## Calculated density and volume per atom for crystals of space group Pm-3m

We calculated the density and volume per atom of 20 crystals of space group Pm-3m with PBEsol, using GPAW 26.7.0. The results are summarized in the table. The mean atomic mass is not a result of the calculations. It follows directly from the formula.

```
crystal      density (g/cm³)  mean atomic mass (u)  volume per atom (Å³)
Ta4C                    15.5                147.16                15.815
Te                       6.8                127.60                31.074
Ba3BiN                   6.3                127.00                33.268
Ba3GeTe4                 5.3                124.38                38.902
Sb                       7.0                121.76                28.690
In                       7.1                114.82                26.911
CaSn3Te4                 6.1                113.33                31.063
Ru3SnC                  10.9                 86.79                13.251
ZrHf3N4                 12.3                 85.34                11.510
Se                       6.1                 78.97                21.602
Zn3SbAs                  6.0                 78.56                21.761
Li4Zn3GaAg8              8.0                 72.29                15.023
Ge4Se3S                  5.6                 69.94                20.858
Fe3SnC                   9.0                 59.65                10.958
Mn3SnC                   8.6                 59.11                11.410
GaAl3As4                 5.1                 56.29                18.332
Zn3CdO4                  7.3                 46.57                10.649
TiFe3N                   7.4                 45.88                10.280
Ca3SiO                   2.7                 32.86                20.336
Sc3AlN4                  4.3                 27.23                10.566
```

As a rule, the mean atomic mass is higher where the volume per atom is larger, though the trend is not strict. One exception is CaSn3Te4. Its volume per atom of 31.063 Å³ is larger than the 15.815 Å³ of Ta4C, but its mean atomic mass, 113.33 u, is lower than that of Ta4C, 147.16 u. The same kind of exception appears for Ge4Se3S and Ru3SnC. Of the two, Ge4Se3S has the larger volume per atom, 20.858 Å³ against 13.251 Å³, but its mean atomic mass is lower: 69.94 u against 86.79 u for Ru3SnC. Of all entries, TiFe3N shows the smallest volume per atom, 10.280 Å³, while Ba3GeTe4 shows the largest, 38.902 Å³. Taking only the 3 crystals that contain tellurium, the volume per atom averages 33.680 Å³. The remaining crystals average 17.719 Å³.